For 12 crystals of space group F-43m, the density, minimum direct gap and mean nearest-neighbour distance were calculated with PBE, using VASP 6.6.1. The values are collected below. The mean atomic mass is not a calculated result. It follows directly from the formula.

```
crystal,density (g/cm³),minimum direct gap (eV),mean atomic mass (u),mean nearest-neighbour distance (Å)
LaMgTlMoO6,7.22,1.7,56,2.13
BaSrMgWO6,6.61,2.9,53,2.14
CaTiSnPbO6,6.56,3.0,51,2.14
BaCaHfTiO6,6.22,2.4,50,2.17
BaCaYBiO6,5.97,2.1,57,2.30
KSrTiBiO6,5.85,0.6,48,2.17
BaCaZrSnO6,5.59,3.8,48,2.25
BaLiScTeO6,5.52,1.5,41,2.11
CsRbSiF6,3.44,6.9,40,2.05
CsLiCrO4,3.05,2.9,37,1.95
K2ZrZnO4,2.75,2.1,37,2.38
K2MgZrO4,2.39,2.0,32,2.37
```

The minimum direct gap is largest for CsRbSiF6 (6.9 eV) and smallest for KSrTiBiO6 (0.6 eV). Knowing the minimum direct gap of a crystal in this set says little about its mean nearest-neighbour distance. Split by whether they contain potassium, the crystals give mean minimum direct gaps of 1.6 eV (the 3 that do) and 3.0 eV (the rest). Densities calculated with PBE are usually slightly too low, because the volumes come out slightly larger than measured.